# Calculated surface energy and mean nearest-neighbour distance of films with (11-20) faces

The surface energy and mean nearest-neighbour distance of 12 films with (11-20) faces were calculated with UPET at the PET-OMat-S level and are collected in the table.

| crystal | crystal structure | film | surface energy (J/m²) | mean nearest-neighbour distance (Å) |
|---|---|---|---|---|
| MgNiO2(11-20) | R-3m | 7.4 Å | 2.09 | 2.050 |
| MoN(11-20) | P6_3/mmc | 5.6 Å | 1.92 | 2.073 |
| HfTaN2(11-20) | P-6m2 | 6.1 Å | 2.04 | 2.095 |
| HfNbCN(11-20) | R3m | 8.0 Å | 2.67 | 2.141 |
| In2PN(11-20) | P3m1 | 7.6 Å | 0.40 | 2.230 |
| NaCrS2(11-20) | R-3m | 7.1 Å | 0.72 | 2.437 |
| Al3Cu4(11-20) | R-3m | 6.7 Å | 1.21 | 2.515 |
| Ga2SbAs(11-20) | R3m | 6.3 Å | 0.47 | 2.531 |
| RbTiPBr2(11-20) | P-6m2 | 4.2 Å | 0.11 | 2.570 |
| Pt(11-20) | hcp | 5.5 Å | 1.66 | 2.573 |
| ZnCdTe2(11-20) | R3m | 9.0 Å | 0.18 | 2.689 |
| Ga2AuBi3(11-20) | P6/mmm | 8.2 Å | 0.22 | 2.961 |

The highest surface energy belongs to HfNbCN(11-20) (2.67 J/m²), the lowest surface energy to RbTiPBr2(11-20) (0.11 J/m²). In most cases a crystal with a higher surface energy has a smaller mean nearest-neighbour distance.

One exception is Pt(11-20), whose surface energy of 1.66 J/m² is higher than the 0.40 J/m² of In2PN(11-20), whilst its mean nearest-neighbour distance, 2.573 Å, is larger than 2.230 Å. The mean surface energy is 1.76 J/m² for the 4 crystals that contain nitrogen and 0.83 J/m² for the others.